**Calculated work function, mean nearest-neighbour distance and surface energy for films with (110) faces that contain ruthenium**

Here are calculated values for 9 films with (110) faces that contain ruthenium, covering work function, mean nearest-neighbour distance and surface energy, obtained with PBEsol using the unnamed code.

| crystal | crystal structure | film | work function (eV) | mean nearest-neighbour distance (Å) | surface energy (J/m²) |
|---|---|---|---|---|---|
| Sc3AuRu2(110) | P4/mmm | 9.2 Å | 4.08 | 2.686 | 1.874 |
| ScTaRu2(110) | Heusler | 11.1 Å | 4.33 | 2.636 | 2.607 |
| TiRu2Si(110) | Heusler | 14.7 Å | 4.44 | 2.535 | 2.767 |
| ZnPdRuPb(110) | P4mm | 11.4 Å | 4.47 | 2.640 | 1.021 |
| CoRuSi4(110) | C2/m | 7.1 Å | 4.81 | 2.285 | 2.023 |
| Al2RhRu(110) | P4/mmm | 10.5 Å | 4.82 | 2.548 | 2.452 |
| Al5CoRu4(110) | P4/mmm | 6.3 Å | 4.83 | 2.525 | 2.503 |
| Al5Ni2PtRu2(110) | P4/mmm | 8.5 Å | 4.83 | 2.483 | 1.910 |
| CoRu(110) | P4/mmm | 7.2 Å | 5.08 | 2.440 | 3.165 |

Looking at the mean nearest-neighbour distance, the extremes are Sc3AuRu2(110) at 2.686 Å and CoRuSi4(110) at 2.285 Å. The mean nearest-neighbour distance and the work function broadly run against each other here: where the first is larger, the second is usually smaller. One pair that goes against the trend is Al5CoRu4(110) and CoRuSi4(110). The mean nearest-neighbour distance is 2.525 Å for Al5CoRu4(110) and 2.285 Å for CoRuSi4(110), while the work function is 4.83 eV and 4.81 eV, so the work function of Al5CoRu4(110) is larger despite its larger mean nearest-neighbour distance.